The table lists band gap, volume per atom and lattice parameter b for 8 crystals of space group Cmm2 that contain selenium. All values were calculated with PBEsol in Quantum ESPRESSO.

```
crystal       band gap (eV)  volume per atom (Å³)   b (Å)
Zn3CdSe2S2             1.21                 22.06   7.956
TaCu3Se2S2             1.64                 20.81   7.912
Mg2ZnCdSe2S2           1.81                 23.85   8.191
In8Te3SeS4             0.00                 26.93  11.398
NbCu3Se2S2             1.42                 20.79   7.910
ZnCd3Se2S2             0.79                 24.91   8.291
Ti2TaVSe8              0.00                 21.62   8.700
VCu3Se2S2              0.87                 19.72   7.786
```

Crystals with a larger volume per atom mostly have a larger lattice parameter b as well. The tendency does not hold for Mg2ZnCdSe2S2 and Ti2TaVSe8. Mg2ZnCdSe2S2 has a larger volume per atom (23.85 Å³ vs. 21.62 Å³). Its lattice parameter b is nonetheless smaller (8.191 Å vs. 8.700 Å). The mean lattice parameter b is 7.869 Å among the 3 crystals that contain copper. It is 8.907 Å among the others. Band gaps calculated with PBEsol are usually smaller than measured ones.